**Calculated minimum optical phonon frequency and basal-plane Drude plasma energy of crystals with the hcp structure**

The table gives minimum optical phonon frequency and basal-plane Drude plasma energy for 7 crystals with the hcp structure, calculated with PBEsol in SIESTA.

```
crystal	min. optical phonon at Γ (cm⁻¹)	basal-plane Drude plasma energy (eV)
Sn	26.8	10.262
Zr	62.8	3.966
Zn	104.9	7.441
Li	135.9	6.586
Mg	137.3	7.515
Os	167.0	8.076
Ru	201.2	8.562
```

No clear pattern links the minimum optical phonon frequency to the basal-plane Drude plasma energy among these crystals. The minimum optical phonon frequency ranges from 26.8 cm⁻¹ for Sn to 201.2 cm⁻¹ for Ru.